The table below lists the outward shift of the neighbours, maximum shift of a host atom and defect formation energy of 13 magnesium vacancies, which I calculated with PBE in VASP 6.6.1.

```
crystal,crystal structure,defect,mean outward shift of neighbours (Å),max. shift of a host atom (Å),defect formation energy (eV)
Mg2Hg3Te4S,Cm,"Mg vacancy (next to 4 Te), cell of 29 atoms",-0.3,0.36,3.1
Mg2In3Ag3,P-6m2,"Mg vacancy (site 1 of 2), cell of 23 atoms",0.0,0.33,0.1
Mg2Zn3O5,R3m,"Mg vacancy (site 1 of 2), cell of 29 atoms",0.3,0.32,8.1
MgCd2Te2Se,P3m1,"Mg vacancy, cell of 23 atoms",0.0,0.30,3.9
Mg5Hg3,P6_3/mcm,"Mg vacancy (5-fold site), cell of 31 atoms",-0.1,0.25,1.0
Mg3ZnF8,Pmmm,"Mg vacancy (site 3 of 3), cell of 35 atoms",0.2,0.20,12.0
Mg2Sn3O8,P6_3mc,"Mg vacancy (4-fold site), cell of 25 atoms",0.2,0.20,8.3
MgZnGe2O6,Pmc2_1,"Mg vacancy, cell of 39 atoms",0.1,0.19,8.3
Mg2TiSiO6,Cm,"Mg vacancy (6-fold site), cell of 29 atoms",0.1,0.19,7.6
Mg2ZnO3,C2/m,"Mg vacancy (site 1 of 3), cell of 35 atoms",0.2,0.18,7.2
Mg3ZnO4,R-3m,"Mg vacancy (site 2 of 2), cell of 31 atoms",0.1,0.11,8.0
MgO,R-3m,"Mg vacancy, −2.4% biaxial strain in the (111) plane, cell of 31 atoms",0.1,0.09,8.1
MgGeN2,R-3m,"Mg vacancy, cell of 27 atoms",0.1,0.07,4.9
```

The defect formation energy ranges from 0.1 eV for the Mg vacancy in Mg2In3Ag3 to 12.0 eV for the Mg vacancy in Mg3ZnF8. Sorting by outward shift of the neighbours roughly sorts by defect formation energy too, since larger outward shifts of the neighbours tend to come with higher defect formation energies. An exception is the Mg vacancy in Mg2ZnO3: its outward shift of the neighbours is larger than that of the Mg vacancy in MgZnGe2O6 (0.2 Å against 0.1 Å), yet its defect formation energy is lower (7.2 eV against 8.3 eV). I split the table: the 5 crystals that contain zinc average 8.7 eV in defect formation energy, the remaining ones 4.6 eV.